We run the unnamed code with PBEsol on 8 crystals of space group P-62m that contain silicon and report their calculated lattice parameter c and formation energy in the table.

<table>
<tr><th>crystal</th><th>c (Å)</th><th>formation energy (eV/atom)</th></tr>
<tr><td>HfOsSi</td><td>3.70</td><td>-0.869</td></tr>
<tr><td>TiPdSi</td><td>3.70</td><td>-0.891</td></tr>
<tr><td>Ti3Ta3SiGe2</td><td>3.56</td><td>-0.586</td></tr>
<tr><td>ZrRuSi</td><td>3.67</td><td>-0.988</td></tr>
<tr><td>TiNbSi</td><td>3.53</td><td>-0.730</td></tr>
<tr><td>TiCoSi</td><td>3.68</td><td>-0.863</td></tr>
<tr><td>Ni2Si</td><td>2.74</td><td>-0.619</td></tr>
<tr><td>RuMoSi</td><td>3.81</td><td>-0.376</td></tr>
</table>

In this table, the lattice parameter c and the formation energy show no clear relation. At -0.376 eV/atom, the formation energy of RuMoSi exceeds that of every other crystal here, and at -0.988 eV/atom, the formation energy of ZrRuSi falls below all the rest.